# Minimum direct gaps of crystals that contain yttrium

The table lists the minimum direct gaps of 11 crystals that contain yttrium, calculated with HSE06 in the unnamed plane-wave code. These calculations started from structures that had already been relaxed with r2SCAN. The mean atomic mass was not a result of the calculations. It followed directly from the formula.

| crystal | minimum direct gap (eV) | mean atomic mass (u) |
|---|---|---|
| YTa3O9 (Pnma) | 4.309 | 59.67 |
| Y4PIO4 (C2/m) | 1.364 | 57.75 |
| YTaO4 (P2/c) | 6.125 | 55.64 |
| YIn3O6 (R3) | 3.590 | 52.94 |
| Y2InCu3O6 (C2/m) | 3.228 | 48.27 |
| Y2O3 (R3m) | 4.585 | 45.16 |
| Y3NbO7 (Pnma) | 4.533 | 42.87 |
| Y2ScCu3O6 (C2/m) | 3.869 | 42.45 |
| LaYV2O8 (I-4) | 4.529 | 38.14 |
| YSc4N5 (I4/mmm) | 1.044 | 33.88 |
| YAl2N3 (P2_1/m) | 2.635 | 30.82 |

Comparing minimum direct gap with mean atomic mass for these crystals gave no clear tendency in either direction.